### Table of minimum direct gap and effective hole mass for crystals of four elements

This table collects calculated minimum direct gap and effective hole mass for 19 crystals of four elements. The method throughout is WC, and the program is SIESTA. Before these calculations, the structures had been relaxed with another method, r2SCAN.

| crystal | structure | minimum direct gap (eV) | hole mass (mₑ) |
|---|---|---|---|
| Al2Ga3InAs6 | Cm | 0.519 | 0.12 |
| YScInN3 | I4mm | 0.583 | 0.37 |
| Ti2GaPt2Sb | I-42d | 0.710 | 0.86 |
| Al2Ga2InN5 | R3m | 1.066 | 0.61 |
| Al3Ga3AsP5 | P3m1 | 1.416 | 0.33 |
| MgZn2CdS4 | Amm2 | 1.932 | 0.42 |
| HfSiSn2O8 | Cmmm | 2.030 | 1.85 |
| KYSn2O6 | P4/mmm | 2.070 | 1.77 |
| Sr3HfTiO7 | I4mm | 2.113 | 1.40 |
| Si4GeSnN8 | Pm | 2.994 | 1.27 |
| Li8GeSnO8 | Amm2 | 3.282 | 1.56 |
| CaHf2PbO6 | I-42m | 3.330 | 1.34 |
| Ca3ZrHfO7 | I4mm | 3.454 | 1.33 |
| BaSrHf2O6 | Fm-3m | 3.550 | 1.19 |
| Al3GaB2N6 | P3m1 | 3.745 | 0.80 |
| K2SrC2O6 | R-3m | 4.012 | 2.55 |
| LuYTa2O8 | C2 | 4.096 | 1.80 |
| KGaSiO4 | P6_3 | 4.139 | 2.48 |
| KAlSiO4 | P6_3 | 4.800 | 1.89 |

The effective hole mass and the minimum direct gap tend to go together here. Where the effective hole mass is larger, the minimum direct gap is mostly larger as well. HfSiSn2O8 and Al3GaB2N6 show an exception. The effective hole mass is larger for HfSiSn2O8 (1.85 mₑ, against 0.80 mₑ for Al3GaB2N6), yet the minimum direct gap of HfSiSn2O8 is smaller: 2.030 eV against 3.745 eV.

The same departure from the tendency also appears for KYSn2O6 and BaSrHf2O6: the effective hole mass of KYSn2O6 is larger (1.77 mₑ versus 1.19 mₑ), but its minimum direct gap is smaller, at 2.070 eV compared with 3.550 eV. The largest effective hole mass in the table belongs to K2SrC2O6 (2.55 mₑ). The smallest effective hole mass belongs to Al2Ga3InAs6 (0.12 mₑ).